## Crystals with the half-Heusler structure: formation energy and Fermi velocity

The formation energy and Fermi velocity below were calculated for 16 crystals with the half-Heusler structure with PBEsol, using GPAW 26.7.0.

| crystal | formation energy (eV/atom) | mean Fermi velocity (×10⁵ m/s) |
|---|---|---|
| InNiSb | -0.1941 | 7.452 |
| LiCuBi | -0.0189 | 7.491 |
| CdHgSb | 0.1444 | 8.737 |
| CdAuSb | -0.1206 | 9.174 |
| InAgAu | -0.0678 | 11.308 |
| ZnAlPd | -0.3975 | 10.311 |
| MgCuSn | -0.2106 | 10.074 |
| GaInPt | -0.4958 | 10.840 |
| ScCuSn | -0.6061 | 3.925 |
| GaAgC | 1.0937 | 6.333 |
| LiMgSn | -0.1212 | 8.380 |
| TiRuSb | -0.4471 | 2.314 |
| LiSnBi | -0.0853 | 6.055 |
| NbPtSi | -0.4088 | 2.332 |
| CoPtGe | -0.1905 | 5.018 |
| CdCuSb | -0.0181 | 8.687 |

InAgAu tops the table in Fermi velocity with 11.308 ×10⁵ m/s, while TiRuSb is at the bottom with 2.314 ×10⁵ m/s. In this table, Fermi velocity and formation energy show no clear relation. Mean Fermi velocity: 9.867 ×10⁵ m/s for the 3 crystals that contain indium, 6.833 ×10⁵ m/s for the others.